I calculated the mean nearest-neighbour distance, density and formation energy of 9 crystals that contain selenium with MACE-MPA-0 in MACE 0.3.16, and the table below lists the results. Unlike the other columns, the mean atomic mass is not computed but read off the formula.

```
crystal             mean nearest-neighbour distance (Å)  density (g/cm³)  formation energy (eV/atom)  mean atomic mass (u)
Sn4Te3Se (P4/mmm)                                 3.112              6.2                     -0.3269                 117.1
YInGeSe4 (I-4m2)                                  2.821              5.4                     -0.8146                  84.6
NaLiSb2Se4 (Pmm2)                                 2.794              4.8                     -0.6318                  73.7
Tl3AsSe3 (R3m)                                    2.755              6.9                     -0.3288                 132.1
TaNbTl6Se8 (P-43m)                                2.730              7.1                     -0.5987                 133.2
Mg3Te2Se (P6_3mc)                                 2.705              3.5                     -1.0041                  67.8
Mg4Te2SeS (P3m1)                                  2.635              3.2                     -1.0852                  57.9
TiSe2 (I4_1/amd)                                  2.544              4.9                     -0.9415                  68.6
Cu2TeSe (P3m1)                                    2.460              6.1                     -0.0901                  83.4
```

Of all rows, Cu2TeSe shows the highest formation energy, at -0.0901 eV/atom. The lowest formation energy belongs to Mg4Te2SeS, at -1.0852 eV/atom. As a rough rule, a higher density comes with a higher formation energy in these crystals. I note TaNbTl6Se8 as an exception. Against Cu2TeSe, it has the higher density (7.1 g/cm³ against 6.1 g/cm³), while its formation energy is lower (-0.5987 eV/atom against -0.0901 eV/atom).

A caveat: calculations of this kind don't show which of these crystals can be made, and a few exist only in theory.